Table of minimum direct gap and lattice parameter a for crystals with the rock-salt structure

Here are 12 crystals with the rock-salt structure with their minimum direct gap and lattice parameter a, calculated with LDA using GPAW.

```
crystal  minimum direct gap (eV)  a (Å)
PbTe                        0.53   6.36
BaTe                        1.68   6.88
SrTe                        2.24   6.53
CaTe                        2.42   6.21
SrSe                        2.54   6.13
ZnO                         2.73   4.21
CaSe                        2.75   5.80
GaN                         2.94   4.21
CaO                         3.86   4.72
LiBr                        5.10   5.33
RbF                         5.89   5.47
LiCl                        6.53   4.98
```

Looking at minimum direct gap, LiCl comes out highest at 6.53 eV and PbTe lowest at 0.53 eV. On the whole, the minimum direct gap falls as the lattice parameter a rises in this table. RbF doesn't follow this. Its lattice parameter a is larger than that of ZnO (5.47 Å against 4.21 Å), yet its minimum direct gap, 5.89 eV, is larger than the 2.73 eV of ZnO. Down the group, the minimum direct gap decreases step by step: CaTe 2.42 eV, SrTe 2.24 eV, BaTe 1.68 eV. Taking the 4 crystals that contain tellurium, the mean minimum direct gap is 1.72 eV, against 4.04 eV for the rest.